Below are the density of states near the Fermi level, band gap, mean nearest-neighbour distance and work function of 7 films that contain zinc, all calculated with PBEsol using VASP.

```
crystal          crystal structure                     film  DOS within 0.2 eV of the Fermi level (states/eV per atom)  band gap (eV)  mean nearest-neighbour distance (Å)  work function (eV)
MgZn2CuO4(010)                   –  11 Å, Cu at the surface                                                      0.320            0.0                                1.913                6.04
ZnCuSe2(11-20)                 R3m                    7.8 Å                                                      0.556            0.0                                2.329                5.57
LiZnPt6(111)                     –   9 Å, Li at the surface                                                      0.961            0.0                                2.687                5.04
ZnNiS4(010)                 P2_1/c                   11.4 Å                                                      0.460            0.0                                2.166                4.87
ZnCdPt2(110)                P4/mmm                    4.1 Å                                                      0.371            0.0                                2.690                4.80
Mn2ZnAl(110)                P4/mmm                    3.8 Å                                                      1.050            0.0                                2.563                4.43
Y3Zn2CdPt3(110)                  –   8 Å, Zn at the surface                                                      0.614            0.0                                2.814                3.64
```

Crystals with a larger mean nearest-neighbour distance mostly have a smaller work function. The tendency does not hold for ZnCuSe2(11-20) and ZnNiS4(010). With 2.329 Å against 2.166 Å, ZnCuSe2(11-20) has the larger mean nearest-neighbour distance, but its work function, 5.57 eV, is larger than that of ZnNiS4(010), 4.87 eV. At the top of the mean nearest-neighbour distance range is Y3Zn2CdPt3(110) with 2.814 Å, and at the bottom is MgZn2CuO4(010) with 1.913 Å.